## Calculated mean nearest-neighbour distance and electron–phonon coupling constant for crystals that contain titanium

All 8 crystals that contain titanium in the table were run through the unnamed code with PBEsol to obtain their mean nearest-neighbour distance and electron–phonon coupling constant.

```
crystal	structure	mean nearest-neighbour distance (Å)	electron–phonon coupling λ
Ti2AlC	R-3m	2.288	0.19
Ti3CN2	Immm	2.110	0.51
TiNb3N4	Pmm2	2.164	0.36
Ti2NbCN2	P3m1	2.124	0.75
TiSi	Pnma	2.468	0.11
TiTa3C4	Cmmm	2.196	0.62
TiSiGe	F222	2.570	0.29
Ti3NbAl2N2	P3m1	2.260	0.32
```

Sorting by electron–phonon coupling constant roughly reverses the order by mean nearest-neighbour distance, with a larger electron–phonon coupling constant usually meaning a smaller mean nearest-neighbour distance. Not every pair follows the tendency. The electron–phonon coupling constant of Ti2NbCN2 is larger than that of Ti3CN2 (0.75 versus 0.51), while its mean nearest-neighbour distance of 2.124 Å is larger than the 2.110 Å of Ti3CN2.